**Calculated effective electron mass and minimum direct gap of crystals that contain oxygen**

The effective electron mass and minimum direct gap shown here for 10 crystals that contain oxygen are calculated values. GPAW was used, with GLLB-SC as the method. Prior to these calculations, the structures were relaxed with HSE06. The mean atomic mass is derived from the formula of each crystal rather than calculated.

```
crystal,mean atomic mass (u),electron mass (mₑ),minimum direct gap (eV)
VInO4 (I4_1/a),38.3,1.245,3.457
ZrO2 (P4_2/nmc),41.1,1.029,7.323
HfO2 (P4_2/nmc),70.2,0.985,7.933
Li8ZrSnO8 (Amm2),21.9,0.765,6.265
SiO2 (P6_3/mmc),20.0,0.624,10.178
SiO2 (I-42d),20.0,0.601,10.298
KTlO (C2/m),86.5,0.493,3.423
MgSiO3 (R-3),20.1,0.447,10.099
CdTiO3 (I4/mcm),41.7,0.371,3.644
ZnGeO3 (R-3),37.2,0.276,4.707
```

The minimum direct gap of SiO2 (I-42d), 10.298 eV, is the largest value in the table. At the other end, 3.423 eV is obtained for KTlO. Crystals with a larger minimum direct gap tend to have a lower mean atomic mass. An exception is found for HfO2 and VInO4: the minimum direct gap of HfO2 is larger (7.933 eV against 3.457 eV), yet its mean atomic mass is higher (70.2 u against 38.3 u).